The table below lists the outward shift of the neighbours, defect formation energy and maximum shift of a host atom of 8 point defects in crystals that contain nitrogen, all calculated with SevenNet-l3i5 in SevenNet.

| crystal | crystal structure | defect | mean outward shift of neighbours (Å) | defect formation energy (eV) | max. shift of a host atom (Å) |
|---|---|---|---|---|---|
| Ge2SiN4 | Cc | N vacancy (site 4 of 4), cell of 27 atoms | -0.193 | 1.48 | 0.199 |
| Ge3N4 | I-43d | N vacancy, cell of 27 atoms | -0.151 | 1.74 | 0.151 |
| ZrSi5N8 | I-4 | N vacancy (next to 2 Si), cell of 27 atoms | -0.094 | 3.34 | 0.351 |
| Si3N4 | I-43d | N vacancy, cell of 55 atoms | -0.073 | 5.23 | 0.086 |
| Sc4In3N7 | C2/m | Sc-on-In antisite (site 2 of 2), cell of 28 atoms | -0.037 | -4.48 | 0.066 |
| AlGaAsN | P3m1 | Al-on-Ga antisite, cell of 36 atoms | -0.015 | -0.73 | 0.028 |
| CaCN2 | R-3m | Ca vacancy, cell of 31 atoms | 0.234 | 6.43 | 0.239 |
| ScAl2Ga3N6 | P3m1 | Al vacancy (site 2 of 2), cell of 35 atoms | 0.394 | 8.74 | 0.426 |

Of all the crystals in the table, the Al vacancy in ScAl2Ga3N6 shows the largest maximum shift of a host atom (0.426 Å) and the Al-on-Ga antisite in AlGaAsN the smallest (0.028 Å). In general, a larger maximum shift of a host atom goes along with a higher defect formation energy in this set. The N vacancy in Ge2SiN4 and the N vacancy in Si3N4 go against this: the N vacancy in Ge2SiN4 has the larger maximum shift of a host atom of the two (0.199 Å against 0.086 Å), yet its defect formation energy is lower (1.48 eV against 5.23 eV).

The energies listed are for neutral defects, where atoms are exchanged with the pure elements.